### Crystals that contain germanium: volume per atom and density

Listed in this table are 11 crystals that contain germanium, together with their volume per atom and density. All values were calculated with CHGNet 0.3.0+D3(BJ) using the chgnet package.

\begin{tabular}{lrrr}
\hline
crystal & structure & volume per atom (Å³) & density (g/cm³) \\
\hline
Si2GeO6 & C2 & 13.071 & 3.173 \\
SiGeO4 & Pc & 14.393 & 3.167 \\
GeO2 & I4\_1/amd & 10.637 & 5.444 \\
ZnGeN2 & Pna2\_1 & 11.402 & 6.045 \\
SiGeO4 & P-42\_1m & 8.700 & 5.239 \\
SiGeO4 & Cmmm & 8.696 & 5.242 \\
GeC3O8 & C2 & 8.919 & 3.672 \\
TiGeN2O & Cc & 15.007 & 3.641 \\
GeO2 & Fd-3m & 21.018 & 2.755 \\
Si3GeO8 & Pmmm & 8.292 & 4.754 \\
SiGeO4 & P6\_3 & 16.382 & 2.783 \\
\hline
\end{tabular}

Taken as a whole, the table shows a lower density for crystals whose volume per atom is larger. An exception is found in ZnGeN2 and Si3GeO8. The volume per atom of ZnGeN2 is larger (11.402 Å³ against 8.292 Å³), but its density, at 6.045 g/cm³, is higher than that of Si3GeO8, at 4.754 g/cm³.

The mean atomic mass of ZnGeN2 is 42 u, while that of Si3GeO8 is 24 u. This difference accounts for the higher density of ZnGeN2, even though its volume per atom is larger. The largest volume per atom in the table belongs to GeO2 (Fd-3m) (21.018 Å³). The smallest is that of Si3GeO8 (8.292 Å³).